## Formation energies across a set of crystals that contain antimony

Using VASP 6.6.1 at the PBEsol level, we computed the formation energies of 10 crystals that contain antimony. The table collects these results. Unlike the other values, the mean atomic mass needs no calculation beyond the formula.

```
crystal        structure  mean atomic mass (u)  formation energy (eV/atom)
Ga2In2Bi2SbAs        R3m                122.97                        0.03
GeSnBi2Sb2Te8       C2/m                133.83                       -0.04
In2AuSb2            Aea2                134.03                       -0.06
GaIn2Sb2P           Imm2                 95.64                       -0.08
Fe2SbAs             Amm2                 77.09                       -0.11
Ga4SbAs3            Pmm2                 78.18                       -0.24
Ca3Ag2AuSb2P          Pm                 89.72                       -0.76
Ba2Mg4Sb3As           Cm                 81.21                       -0.81
InNi2SbO6             R3                 45.00                       -1.23
Li7SbO6               R3                 19.02                       -1.93
```

The formation energy is highest for Ga2In2Bi2SbAs, at 0.03 eV/atom, and lowest for Li7SbO6, at -1.93 eV/atom. Crystals with a higher formation energy mostly have a higher mean atomic mass as well, although this is a tendency rather than a strict rule.

The tendency does not hold for Ga2In2Bi2SbAs and In2AuSb2. The formation energy of Ga2In2Bi2SbAs is higher, 0.03 eV/atom against -0.06 eV/atom, but its mean atomic mass, 122.97 u, is lower than that of In2AuSb2, 134.03 u. The 3 crystals that contain gallium have a mean formation energy of -0.10 eV/atom, the others one of -0.71 eV/atom.